## Calculated formation energy, maximum atomic spin moment and mean nearest-neighbour distance of crystals of four elements

Below are 8 crystals of four elements. For each, formation energy, maximum atomic spin moment and mean nearest-neighbour distance were calculated with PBEsol, using the unnamed code.

```
crystal              formation energy (eV/atom)  max. spin moment of an atom (μB)  mean nearest-neighbour distance (Å)
HfTi2MoO8 (Cmmm)                        −2.8602                             0.814                                 1.98
Ba2TiFeO6 (P4/mmm)                      −2.6177                             2.584                                 2.10
LaAl2RuO6 (R32)                         −2.3340                             2.946                                 1.97
TiVMo2O8 (P-1)                          −2.3153                             0.503                                 1.95
Li2CeYSe4 (C2/m)                        −1.6319                             0.877                                 2.78
LiMn4AlSe8 (F-43m)                      −0.5253                             3.323                                 2.43
Mn2PtRuAs2 (Pmn2_1)                     −0.1528                             3.216                                 2.43
FePdSn2Pb2 (C2)                         −0.0455                             2.219                                 2.83
```

FePdSn2Pb2 has the largest mean nearest-neighbour distance in the table, 2.83 Å. The smallest mean nearest-neighbour distance belongs to TiVMo2O8, with 1.95 Å. Sorted by mean nearest-neighbour distance, the crystals show a mostly rising formation energy. A crystal with a larger mean nearest-neighbour distance usually has a higher formation energy. HfTi2MoO8 does not follow this. Its mean nearest-neighbour distance is larger than that of TiVMo2O8, 1.98 Å against 1.95 Å. Yet its formation energy is lower: −2.8602 eV/atom against −2.3153 eV/atom.